The table lists the formation energy and density of 10 crystals of space group P321, calculated with PET-OMAD-S in UPET. The column for mean atomic mass is derived from the formula alone.

```
crystal	formation energy (eV/atom)	density (g/cm³)	mean atomic mass (u)
K3Sb2Cl9	-1.3897	2.5	48.56
Rb3Sb2Cl9	-1.4171	3.0	58.50
TaVN2	-1.2346	10.5	64.98
Ta3NbV2N6	-1.2379	10.8	68.47
Cs3Sb2Cl9	-1.4725	3.5	68.66
Ta3Nb2VN6	-1.2900	10.9	71.97
TaNbN2	-1.3110	11.1	75.47
Zn3Cu7Au2	-0.0580	11.1	86.24
Hf3W3C2N4	-0.8622	14.8	97.25
Zn3Cu5Au4	-0.0615	12.9	108.48
```

Where the density is higher, the formation energy is usually higher too. The tendency does not hold for TaNbN2 and TaVN2. With 11.1 g/cm³ against 10.5 g/cm³, TaNbN2 leads in density, while its formation energy of -1.3110 eV/atom is lower than the -1.2346 eV/atom of TaVN2.

A further exception is Cs3Sb2Cl9, which has a higher density than K3Sb2Cl9 (3.5 g/cm³ against 2.5 g/cm³) but a lower formation energy (-1.4725 eV/atom against -1.3897 eV/atom). The mean formation energy is -1.4264 eV/atom among the 3 crystals that contain chlorine and -0.8650 eV/atom among the others. The results say nothing about whether all of these crystals can be made, and some of them exist only on paper.